For 6 point defects in crystals that contain platinum, the gap between filled and empty levels and maximum shift of a host atom were calculated with PBEsol, using the unnamed code, and are collected in the table that follows.

\begin{tabular}{lrrrr}
\hline
crystal & crystal structure & defect & gap between filled and empty levels (eV) & max. shift of a host atom (Å) \\
\hline
Cs2PtCl6 & Fm-3m & Cs vacancy, cell of 35 atoms & 0.00 & 0.04 \\
Hf2InPt2Sb & I-42d & In vacancy, cell of 23 atoms & 0.00 & 0.08 \\
TiPtSi & Pnma & Pt-on-Si antisite, cell of 24 atoms & 0.00 & 0.21 \\
Pt2TeSe3 & – & Pt-on-Te antisite, sheet, cell of 24 atoms & 0.27 & 0.19 \\
PtSe2 & – & Pt vacancy, sheet, cell of 35 atoms & 0.46 & 0.63 \\
Ca2PtO4 & Pbam & Pt-on-Ca antisite, cell of 28 atoms & 0.80 & 0.32 \\
\hline
\end{tabular}

A general tendency may be observed here: the larger the gap between filled and empty levels, the larger, as a rule, the maximum shift of a host atom. The tendency does not hold in every case. Compare the Pt-on-Te antisite in Pt2TeSe3 and the Pt-on-Si antisite in TiPtSi: the former has the larger gap between filled and empty levels (0.27 eV against 0.00 eV), but its maximum shift of a host atom is smaller (0.19 Å against 0.21 Å).